We used VASP 6.6.1 with PBE to calculate the maximum atomic spin moment and distance to the site's neighbours of 13 point defects in crystals that contain oxygen, and the table summarizes what came out.

| crystal | crystal structure | defect | max. spin moment of an atom (μB) | mean distance to neighbours (Å) |
|---|---|---|---|---|
| GdBrO | P4/nmm | S-doped, cell of 24 atoms | 6.775 | 3.7456 |
| MoO2 | P4_2/mnm | In-doped, cell of 24 atoms | 1.814 | 2.1855 |
| Na3CuO2 | R-3c | Co-doped, cell of 24 atoms | 1.716 | 1.7562 |
| LiVNiO4 | Cmcm | Cd-doped, cell of 28 atoms | 1.456 | 2.2278 |
| TaNbAl2O8 | Cm | F-doped, cell of 36 atoms | 0.696 | 2.0185 |
| SiGeO4 | C222_1 | 12.5% N | 0.562 | 1.7826 |
| LiMgVO4 | Cmcm | N-doped, cell of 28 atoms | 0.498 | 1.8089 |
| KSrCO3F | Amm2 | Bi-doped, +2% biaxial strain in the (11-20) plane, cell of 28 atoms | 0.414 | 2.6449 |
| AlBO3 | R-3c | Pb-doped, cell of 40 atoms | 0.314 | 2.2846 |
| MgAlGaO4 | Imma | Na-doped, cell of 28 atoms | 0.185 | 2.1309 |
| LaLuO3 | P3m1 | Hf-doped, cell of 30 atoms | 0.178 | 2.0347 |
| AlGaIn2O6 | R3 | Cd-doped, cell of 40 atoms | 0.114 | 2.2570 |
| Mg2TiGeO6 | R3 | In-doped, cell of 40 atoms | 0.104 | 2.1665 |

At one end of the range sits S-doped GdBrO, whose distance to the site's neighbours is 3.7456 Å, and at the other end sits Co-doped Na3CuO2, with 1.7562 Å. The maximum atomic spin moment does not follow the distance to the site's neighbours in any evident way here.